Calculated formation energy, volume per atom and maximum atomic spin moment for crystals of space group Pmmn that contain nickel

The following table covers 10 crystals of space group Pmmn that contain nickel and gives their formation energy, volume per atom and maximum atomic spin moment as calculated with PBE in VASP 6.6.1. Unlike the other columns, the mean atomic mass follows from the formula rather than from the calculations. Some of these crystals exist only on paper, and calculations of this kind do not show whether all of them can be made.

```
crystal,formation energy (eV/atom),mean atomic mass (u),volume per atom (Å³),max. spin moment of an atom (μB)
YGa6Fe2Ni,-0.36,68,16.0,1.9
Cr2Ni6P3,-0.43,50,11.3,1.8
SrTl3Ni3,0.04,125,20.9,0.0
Cr2Ni6As3,-0.15,62,12.6,2.6
Cs3Ga4Ni,0.04,92,38.8,0.0
NbV2Ni4Pd5,-0.22,80,13.6,0.2
Mn2Ni4Mo2P3,-0.45,57,12.0,2.5
K3NiSn4,-0.19,81,35.5,0.0
Rb6NiHgBi4,-0.23,134,46.5,0.0
Lu2NiPdGe2,-0.88,110,17.9,0.0
```

A larger maximum atomic spin moment usually goes with a lower mean atomic mass in this set. One exception is Cr2Ni6As3 compared with Cr2Ni6P3. Its maximum atomic spin moment is larger (2.6 μB against 1.8 μB), while its mean atomic mass is higher (62 u against 50 u).